Calculated surface energy and ionisation energy of films with (010) faces that contain sulfur

Each row of the table is one of 15 films with (010) faces that contain sulfur. The columns give surface energy and ionisation energy, calculated with r2SCAN and the program VASP.

\begin{tabular}{lrrrr}
\hline
crystal & crystal structure & film & surface energy (J/m²) & ionisation energy (eV) \\
\hline
Zn5TeSeS3(010) & Imm2 & 5.9 Å & 0.47 & 5.325 \\
Ag2S3(010) & Fdd2 & 12.3 Å & 0.20 & 5.518 \\
Cd2HgTe2S(010) & Imm2 & 6.7 Å & 0.26 & 5.379 \\
TaTlS3(010) & Pnma & 3.5 Å & 0.24 & 6.595 \\
Zn2BeSeS2(010) & Imm2 & 22.2 Å & 0.58 & 6.071 \\
SnPb4Te2S3(010) & I4mm & 12.5 Å & 0.08 & 3.943 \\
Mg2Zn4Te3S3(010) & Cm & 18.5 Å & 0.16 & 5.538 \\
ZnCu2GeSe2S2(010) & Pmn2\_1 & 13.2 Å & 0.21 & 5.023 \\
Zn2BeTeS2(010) & Imm2 & 7.8 Å & 0.46 & 5.048 \\
InAgS2(010) & Pna2\_1 & 8.2 Å & 0.41 & 6.085 \\
Cu2GeS3(010) & Cc & 5.6 Å & 0.46 & 5.322 \\
Cu2SnS3(010) & Cc & 5.8 Å & 0.50 & 5.050 \\
InBiS2(010) & P2\_1/m & 11.1 Å & 0.29 & 5.285 \\
ZnCd2Hg3Te3S3(010) & Cm & 13.0 Å & 0.20 & 5.524 \\
Cd4TeSeS2(010) & Cm & 10.7 Å & 0.30 & 5.881 \\
\hline
\end{tabular}

Sorting by the ionisation energy does not put the surface energy in any clear order. The two quantities appear unrelated here. Of all the crystals, Zn2BeSeS2(010) has the highest surface energy, with 0.58 J/m². At the other end stands SnPb4Te2S3(010), with 0.08 J/m².